Maximum gap near the Fermi level and change in volume per atom, computed for point defects in crystals that contain tantalum

The table below lists maximum gap near the Fermi level and change in volume per atom for 8 point defects in crystals that contain tantalum, all calculated with PBEsol in the unnamed plane-wave code.

| crystal | crystal structure | defect | max. gap near the Fermi level (eV) | change in volume (%) |
|---|---|---|---|---|
| Ta2O5 | Cmmm | 12.5% Bi | 1.108 | 1.95 |
| Ba2LaTaO6 | R-3 | Mo-doped, cell of 40 atoms | 2.463 | -0.52 |
| ScTaPb2O6 | Pmm2 | Bi-doped, cell of 40 atoms | 2.395 | -0.30 |
| ScTaO4 | P2/c | 12.5% Ir | 2.020 | -0.29 |
| TaNO | P2_1/c | 12.5% P | 1.225 | 5.10 |
| LaTaO4 | Cmc2_1 | Hf-doped, cell of 24 atoms | 3.467 | -3.63 |
| LiTaO3 | R3c | 12.5% Ga | 3.366 | -0.28 |
| Ta3VO10 | Amm2 | Mo-doped, cell of 42 atoms | 2.109 | 1.82 |

Of the crystals listed, TaNO with 12.5% P has the largest change in volume per atom, 5.10 %, and Hf-doped LaTaO4 the smallest, -3.63 %. In most cases, a crystal whose change in volume per atom is larger has a smaller maximum gap near the Fermi level. Compared with Bi-doped ScTaPb2O6, LiTaO3 with 12.5% Ga has a larger change in volume per atom, -0.28 % against -0.30 %. Even so, its maximum gap near the Fermi level of 3.366 eV is larger than that of Bi-doped ScTaPb2O6, 2.395 eV.